### Calculated density and volume per atom for crystals of space group Cm that contain phosphorus

The table below lists the density and volume per atom of 12 crystals of space group Cm that contain phosphorus, all calculated with MACE-MPA-0+D3(BJ) in MACE 0.3.16.

| crystal | density (g/cm³) | volume per atom (Å³) |
|---|---|---|
| Al3Ga3P5N | 3.43 | 18.50 |
| GaAlP2 | 3.24 | 20.32 |
| Al3Ga2InP6 | 3.41 | 21.12 |
| Al3Ga2As3P2 | 3.88 | 21.72 |
| Al5GaAs4P2 | 3.59 | 21.83 |
| Ga7InAs7P | 5.16 | 23.30 |
| Al3SbAsP | 3.64 | 23.45 |
| Al2In3P5 | 3.92 | 23.47 |
| Al6Sb2As3P | 3.82 | 23.93 |
| Al2GaSb2P | 4.35 | 25.32 |
| In8AsP7 | 4.79 | 26.25 |
| Al6Sb5P | 4.09 | 27.12 |

On the whole, density goes up with volume per atom: where the volume per atom is larger, the density tends to be higher too. Compare Al6Sb2As3P and Ga7InAs7P: Al6Sb2As3P has a volume per atom of 23.93 Å³ and Ga7InAs7P one of 23.30 Å³, so Al6Sb2As3P has the larger volume per atom. Its density is lower, though: 3.82 g/cm³ for Al6Sb2As3P, 5.16 g/cm³ for Ga7InAs7P. Density is the mean atomic mass divided by the volume per atom. With mass in u and volume in Å³, multiplying by 1.6605 gives g/cm³. Of all the crystals here, GaAlP2 has the lowest density, 3.24 g/cm³, and Ga7InAs7P the highest, 5.16 g/cm³. A similar volume per atom doesn't mean a similar density. Ga7InAs7P has 23.30 Å³ and Al3SbAsP has 23.45 Å³, but their density comes out at 5.16 g/cm³ and 3.64 g/cm³. Splitting the table: 4 crystals contain indium, and their mean density is 4.32 g/cm³, against 3.75 g/cm³ for the remaining ones.